This page collects calculated elastic constant C33 and elastic constant C44 for 7 crystals that contain zirconium. The calculations used rev-vdW-DF2 as implemented in CP2K 2026.2.

```
crystal	C33 (GPa)	C44 (GPa)
ZrO2 (CdI2 type)	2.75	7.2
Zr2Se3S (P3m1)	41.05	12.1
ZrHfSe2S2 (P3m1)	43.19	12.3
Zr2Si (R-3m)	147.67	71.4
SrZrN2 (R-3m)	331.57	103.2
ZrTiC2 (P4/mmm)	498.89	157.3
ZrNbCN (P4/mmm)	664.71	152.1
```

Of all entries, ZrTiC2 reaches the highest elastic constant C44 with 157.3 GPa, while ZrO2 stays at 7.2 GPa, the lowest value listed. Crystals with a higher elastic constant C44 mostly have a higher elastic constant C33 as well. Compare ZrTiC2 and ZrNbCN: the elastic constant C44 of ZrTiC2 is higher (157.3 GPa against 152.1 GPa), while its elastic constant C33 of 498.89 GPa is lower than the 664.71 GPa of ZrNbCN.